## Calculated substitution energy, change in volume per atom and distance to the site's neighbours for selenium-doped crystals

For 10 selenium-doped crystals, the table gives the substitution energy, change in volume per atom and distance to the site's neighbours calculated with SevenNet-0 in SevenNet 0.13.0.

```
crystal    crystal structure                      defect  substitution energy (eV)  change in volume (%)  mean distance to neighbours (Å)
Rb2Te           antifluorite  Se-doped, cell of 24 atoms                     0.008                 -2.15                           3.5944
Al4SbAs2P              P-42m  Se-doped, cell of 64 atoms                    -0.224                  0.34                           2.5216
SiC                   P6_3mc  Se-doped, cell of 32 atoms                     3.684                  1.19                           1.9654
ZnS                      R3m  Se-doped, cell of 30 atoms                     3.022                  1.96                           2.6161
Hf3O                    R-3c  Se-doped, cell of 32 atoms                     4.104                  3.26                           2.4627
Hf3TiC2N2               P4mm  Se-doped, cell of 32 atoms                     2.720                  3.87                           2.4563
ReB2                P6_3/mmc  Se-doped, cell of 24 atoms                     3.835                  4.09                           2.0152
KAuF4                 I4/mcm  Se-doped, cell of 24 atoms                     2.796                  4.90                           2.3175
BaRuO3              P6_3/mmc  Se-doped, cell of 30 atoms                     2.944                  5.57                           2.4359
InN                rock salt  Se-doped, cell of 32 atoms                     1.893                  6.15                           2.6179
```

Change in volume per atom ranges from -2.15 % for Se-doped Rb2Te to 6.15 % for Se-doped InN. In these data, distance to the site's neighbours and change in volume per atom do not appear to be related in any clear way. With almost equal distance to the site's neighbours (2.6161 Å for Se-doped ZnS, 2.6179 Å for Se-doped InN), the two still differ clearly in change in volume per atom: 1.96 % and 6.15 %. Defect energies refer to neutral defects and to atoms exchanged with the pure elements.